Calculated formation energy and volume per atom of crystals that contain silicon

This table holds the formation energy and volume per atom that I calculated for 7 crystals that contain silicon. The calculations were done with SevenNet-0 in SevenNet. I did not calculate the mean atomic mass. It is taken from the formula of each crystal.

\begin{tabular}{lrrr}
\hline
crystal & formation energy (eV/atom) & mean atomic mass (u) & volume per atom (Å³) \\
\hline
Si2GeSnO8 (Imm2) & -2.0523 & 31.29 & 9.563 \\
Co5Si3Ge2 (P4/mmm) & -0.3139 & 52.42 & 11.457 \\
Ni3Pd2Ir3Si4 (Pm) & -0.6020 & 89.83 & 13.194 \\
CoNiSi3Ge (R3m) & -0.3785 & 45.75 & 13.552 \\
VNiPt2Si2 (Pmc2\_1) & -0.5928 & 92.66 & 13.794 \\
VNiSiGe (Pm) & -0.3360 & 52.59 & 13.904 \\
WSiGe (I4mm) & -0.2011 & 94.85 & 14.501 \\
\hline
\end{tabular}

I find the largest volume per atom for WSiGe (14.501 Å³) and the smallest for Si2GeSnO8 (9.563 Å³). In most cases I see a higher mean atomic mass go along with a larger volume per atom. CoNiSi3Ge and Co5Si3Ge2 are an exception. CoNiSi3Ge has the larger volume per atom (13.552 Å³ against 11.457 Å³). Yet its mean atomic mass is lower, at 45.75 u against 52.42 u.